**On the electron affinity and ionisation energy of single layers**

Set out below are the electron affinity and ionisation energy of 16 single layers. Every value was calculated with SIESTA, using PBE+D3.

| crystal | electron affinity (eV) | ionisation energy (eV) |
|---|---|---|
| AlBN2 | 1.648 | 5.577 |
| AlN | 2.301 | 5.447 |
| AlP | 3.059 | 5.248 |
| InBr3 | 4.361 | 7.175 |
| AlB3N4 | 1.341 | 5.712 |
| MgCdBr4 | 3.454 | 7.048 |
| AlBP2 | 3.533 | 5.195 |
| ZnGa2Se4 | 4.196 | 4.677 |
| MgCdI4 | 3.749 | 6.145 |
| Sb2Te2Se | 4.125 | 5.032 |
| MgBr2 | 2.081 | 7.210 |
| MgH2O2 | 0.546 | 4.587 |
| MgCdCl4 | 3.538 | 7.882 |
| Al3BN4 | 2.351 | 5.489 |
| BiSbTe3 | 4.362 | 5.210 |
| BaSnF4 | 0.995 | 5.438 |

At 4.362 eV, the electron affinity of BiSbTe3 is the largest in the table, whereas that of MgH2O2, at 0.546 eV, is the smallest. One looks in vain here for a systematic link between the electron affinity and the ionisation energy. AlBP2 and MgCdCl4 have almost the same electron affinity (3.533 eV and 3.538 eV), but clearly different ionisation energies: 5.195 eV and 7.882 eV.